Elastic constant C12, band gap and shear modulus for crystals of space group P3m1: calculated values

We computed elastic constant C12, band gap and shear modulus with LDA in GPAW for 13 crystals of space group P3m1, and the table gives the results.

| crystal | C12 (GPa) | band gap (eV) | shear modulus (GPa) |
|---|---|---|---|
| MgHg2Te3 | 36.48 | 0.0 | 13.45 |
| ZnHgSe2 | 48.56 | 0.0 | 20.06 |
| MgZnSeS | 49.82 | 1.6 | 22.69 |
| HfPI | 23.93 | 1.3 | 25.90 |
| AlIn2SbAs2 | 41.61 | 0.0 | 27.23 |
| Al2BiAs | 41.42 | 0.0 | 27.52 |
| AlTlAsP | 48.82 | 0.0 | 31.01 |
| Al2InP3 | 53.59 | 1.1 | 42.03 |
| Al3As2P | 52.03 | 1.2 | 43.14 |
| Al3AsP2 | 55.39 | 1.2 | 45.13 |
| Al2PN | 83.24 | 0.0 | 58.26 |
| InBPN | 77.08 | 0.0 | 81.89 |
| ScAlGaN3 | 143.95 | 1.3 | 166.39 |

The highest elastic constant C12 in the table belongs to ScAlGaN3 (143.95 GPa), the lowest to HfPI (23.93 GPa). There is a clear tendency in the table for a higher shear modulus to come with a higher elastic constant C12. The tendency does not hold for Al2BiAs compared with MgZnSeS. Although the shear modulus of Al2BiAs is higher, at 27.52 GPa against 22.69 GPa, its elastic constant C12 of 41.42 GPa is lower than the 49.82 GPa of MgZnSeS. If we split the table, the 3 crystals that contain nitrogen average 101.42 GPa in elastic constant C12, the remaining ones 45.16 GPa.